The table lists the distance to the site's neighbours and change in volume per atom of 15 antimony-doped crystals. All values were calculated with PBE in VASP.

| crystal | crystal structure | defect | mean distance to neighbours (Å) | change in volume (%) |
|---|---|---|---|---|
| GeSn3O8 | Pmmm | Sb-doped, cell of 24 atoms | 2.020 | 1.695 |
| Ag5Pb2O6 | P-31m | Sb-doped, cell of 26 atoms | 2.043 | -0.436 |
| Ti5SiN8 | I-4 | Sb-doped, cell of 28 atoms | 2.063 | 2.377 |
| ZnSnN2 | R3m | Sb-doped, cell of 28 atoms | 2.075 | 0.763 |
| TiTaCN | P4/mmm | Sb-doped, cell of 32 atoms | 2.236 | 2.660 |
| Ga5InN6 | Cm | Sb-doped, cell of 36 atoms | 2.486 | 5.988 |
| Zn5CdSe2S4 | P3m1 | Sb-doped, cell of 36 atoms | 2.625 | 1.183 |
| AlGa2As3 | C222 | Sb-doped, cell of 24 atoms | 2.625 | 2.147 |
| CdSnP2 | R3m | Sb-doped, cell of 28 atoms | 2.668 | 0.662 |
| SiGe3 | P3m1 | Sb-doped, cell of 36 atoms | 2.679 | 2.654 |
| Si6GeSn5 | P3m1 | Sb-doped, cell of 36 atoms | 2.720 | 0.589 |
| Co4SiGe3 | R3 | Sb-doped, cell of 32 atoms | 2.731 | 2.750 |
| Mg2Cd3Te5 | R3m | Sb-doped, cell of 30 atoms | 2.799 | -0.172 |
| MgPb2SeS2 | Immm | Sb-doped, cell of 30 atoms | 2.836 | 1.450 |
| Sn2Pb3SeS4 | Cm | Sb-doped, cell of 30 atoms | 2.878 | -0.407 |

- Of all crystals listed, Sb-doped Ga5InN6 has the largest change in volume per atom (5.988 %). Sb-doped Ag5Pb2O6 has the smallest change in volume per atom (-0.436 %).
- No clear trend links the change in volume per atom to the distance to the site's neighbours here.
- Splitting the table helps here. The 4 crystals that contain nitrogen average 2.947 % in change in volume per atom, and the rest average 1.101 %.